### Computed volume per atom and bulk modulus of selected crystals of space group Pmm2

For 15 crystals of space group Pmm2, the table reports the volume per atom and bulk modulus, computed at the PET-OMat-S level in UPET 0.3.1.

| crystal | volume per atom (Å³) | bulk modulus (GPa) |
|---|---|---|
| Ta3Mn3Sb2 | 16.8 | 101.68 |
| PtIrSi2 | 14.4 | 190.74 |
| ScHf2V | 20.6 | 77.99 |
| MgHgTeSe | 32.1 | 37.94 |
| NiCuSnBi | 19.5 | 80.33 |
| NiCu2Ag | 13.1 | 135.75 |
| Al8Co3Cu3Rh2 | 12.7 | 150.23 |
| Fe2CoPt2Ru3 | 13.2 | 148.79 |
| Co3Ni3Sn2 | 13.0 | 157.56 |
| Nb4Al6Ag3Si3 | 16.3 | 124.17 |
| CoPdSiGe | 13.7 | 155.80 |
| Co2NiCu | 11.1 | 189.45 |
| Ta2NbCrP4 | 15.2 | 184.74 |
| In3Cu2Au2Sn | 20.3 | 68.49 |
| FeCo3Ni3Ru | 11.4 | 174.95 |

In general, a larger volume per atom is accompanied by a lower bulk modulus, with some exceptions. One case that departs from this is PtIrSi2, whose volume per atom of 14.4 Å³ exceeds the 12.7 Å³ of Al8Co3Cu3Rh2, while its bulk modulus of 190.74 GPa is higher than the 150.23 GPa of Al8Co3Cu3Rh2. A further exception concerns Ta2NbCrP4 and NiCu2Ag. Ta2NbCrP4 has the larger volume per atom (15.2 Å³ against 13.1 Å³), yet its bulk modulus is higher (184.74 GPa against 135.75 GPa).